## Gap between filled and empty levels and defect formation energy of point defects in crystals that contain zirconium

Calculated values (PBEsol, the unnamed code) of the gap between filled and empty levels and defect formation energy for 15 point defects in crystals that contain zirconium follow.

| crystal | crystal structure | defect | gap between filled and empty levels (eV) | defect formation energy (eV) |
|---|---|---|---|---|
| ZrS2 | P2_1/c | Zr interstitial, cell of 25 atoms | 0.00 | 3.267 |
| Ba4Zr3SnO12 | P4/mmm | O vacancy (site 2 of 5), cell of 39 atoms | 0.00 | 6.536 |
| Zr3GeO8 | I-42m | Zr vacancy (8-fold site), cell of 47 atoms | 0.00 | 17.312 |
| ZrHfO4 | P-42_1m | Zr vacancy, cell of 23 atoms | 0.03 | 16.928 |
| ZrSiC2 | R3m | Si vacancy, cell of 63 atoms | 0.05 | 6.891 |
| ZrTiO4 | P2/c | Ti vacancy, cell of 35 atoms | 0.08 | 16.196 |
| ZrO2 | P4_2/nmc | Zr vacancy, cell of 23 atoms | 0.16 | 6.089 |
| ZrHf2Ni4Sb4 | I-42m | Ni vacancy, cell of 32 atoms | 0.40 | 1.427 |
| Ce2ZrS6 | P-3m1 | Ce-on-Zr antisite, cell of 36 atoms | 0.47 | -0.887 |
| ZrHf2Te2S4 | – | Te-on-Hf antisite, sheet, cell of 36 atoms | 0.52 | 4.332 |
| ZrTiPb2O6 | Pmm2 | Pb vacancy, cell of 29 atoms | 1.15 | 3.827 |
| ZrTiGe2O8 | Immm | Ti-on-Zr antisite, cell of 48 atoms | 1.33 | 0.621 |
| ZrTi3O8 | Cmmm | Zr-on-Ti antisite (site 1 of 2), cell of 24 atoms | 2.18 | -0.795 |
| ZrHfTiGeO8 | I-4 | Zr-on-Ge antisite, cell of 60 atoms | 3.23 | -4.323 |
| ZrHf2TiO8 | I-4 | Hf-on-Ti antisite, cell of 48 atoms | 3.42 | -0.908 |

Defect formation energy ranges from -4.323 eV for the Zr-on-Ge antisite in ZrHfTiGeO8 to 17.312 eV for the Zr vacancy in Zr3GeO8. As a rule, a larger gap between filled and empty levels goes with a lower defect formation energy, though not in every case.

The tendency fails for the Ti vacancy in ZrTiO4 and the Zr interstitial in ZrS2. Although the Ti vacancy in ZrTiO4 has the larger gap between filled and empty levels (0.08 eV against 0.00 eV), its defect formation energy is higher (16.196 eV against 3.267 eV). Likewise, the Zr vacancy in ZrHfO4 and the O vacancy in Ba4Zr3SnO12 do not follow the trend. Of the two, the Zr vacancy in ZrHfO4 has the larger gap between filled and empty levels (0.03 eV against 0.00 eV), while its defect formation energy, 16.928 eV, is higher than the 6.536 eV of the O vacancy in Ba4Zr3SnO12. The defects are neutral, and their energies refer to atoms exchanged with the pure elements.